# Crystals that contain titanium: calculated volume per atom and density

The table lists the volume per atom and density of 11 crystals that contain titanium, calculated with PBE in VASP.

\begin{tabular}{lrr}
\hline
crystal & volume per atom (Å³) & density (g/cm³) \\
\hline
TiB2H2 (P6/mmm) & 7.9 & 3.0 \\
TiSi5 (P-6m2) & 15.0 & 3.5 \\
TiB4 (Cmmm) & 8.3 & 3.6 \\
Ti3Al4Ni (P4/mmm) & 15.3 & 4.2 \\
TiO2 (Pbcn) & 10.5 & 4.2 \\
TiC (R3m) & 10.2 & 4.9 \\
TiWSi3 (cubic perovskite) & 20.5 & 5.1 \\
Ti2Te2S (P-3m1) & 23.1 & 5.5 \\
Ti2Nb2Ge (I4/mmm) & 18.4 & 6.4 \\
TiSn (Cm) & 19.9 & 7.0 \\
TiPt3 (Cu3Au type) & 15.4 & 17.1 \\
\hline
\end{tabular}

Crystals with a higher density tend to have a larger volume per atom. Compared with TiWSi3, TiPt3 goes against the tendency. Its density is higher (17.1 g/cm³ against 5.1 g/cm³), but its volume per atom is smaller (15.4 Å³ against 20.5 Å³). The density equals the mean atomic mass divided by the volume per atom. With the mass in u and the volume in Å³, multiplying by 1.6605 gives the density in g/cm³. The largest volume per atom in the table belongs to Ti2Te2S, at 23.1 Å³, and the smallest to TiB2H2, at 7.9 Å³.